### Results for crystals of space group Imm2: formation energy and Young's modulus

Below are calculated values of formation energy and Young's modulus for 9 crystals of space group Imm2. All calculations used PBEsol in the unnamed code.

| crystal | formation energy (eV/atom) | Young's modulus (GPa) |
|---|---|---|
| TiZn2Ni2SiO8 | -1.83 | 178.25 |
| Ti3Al3CoIr2Ru3 | -0.88 | 342.85 |
| MgCdHg3Se5 | -0.47 | 39.35 |
| Li3Co4Ni2Ge3 | -0.31 | 246.77 |
| ZrTiVN3 | -1.60 | 381.05 |
| WMo3C4 | -0.23 | 652.60 |
| Zn3Hg2Se5 | -0.47 | 58.49 |
| Zr3Mn3Ir3Si2Ge | -0.53 | 221.66 |
| Mg2Zn2CdO5 | -1.83 | 94.59 |

For these crystals, the formation energy is not a useful indicator of the Young's modulus. For the 3 crystals that contain titanium, the mean formation energy is -1.44 eV/atom, compared with -0.64 eV/atom for the others.